## Crystals of space group Fdd2 that contain tellurium: lattice parameter c and band gap

The following table holds 8 crystals of space group Fdd2 that contain tellurium. For each of them the lattice parameter c and band gap were calculated with PBEsol, and the program used was VASP.

\begin{tabular}{lrr}
\hline
crystal & c (Å) & band gap (eV) \\
\hline
NaBiTe2 & 8.93 & 0.57 \\
BaTeF6 & 8.90 & 5.07 \\
Ta2Te2Se9 & 8.70 & 0.35 \\
Ta2Te2S9 & 8.42 & 0.87 \\
Nb2Te2O9 & 7.17 & 2.81 \\
Ta2Te2O9 & 7.08 & 2.75 \\
V2Te2O9 & 7.05 & 2.09 \\
Cs2Te & 5.73 & 1.87 \\
\hline
\end{tabular}

The lattice parameter c is largest for NaBiTe2, at 8.93 Å, and smallest for Cs2Te, at 5.73 Å. Knowing the band gap of a crystal in this table tells us little about its lattice parameter c. Splitting the table in two, we find a mean lattice parameter c of 7.10 Å for the 3 crystals that contain oxygen and of 8.14 Å for the rest.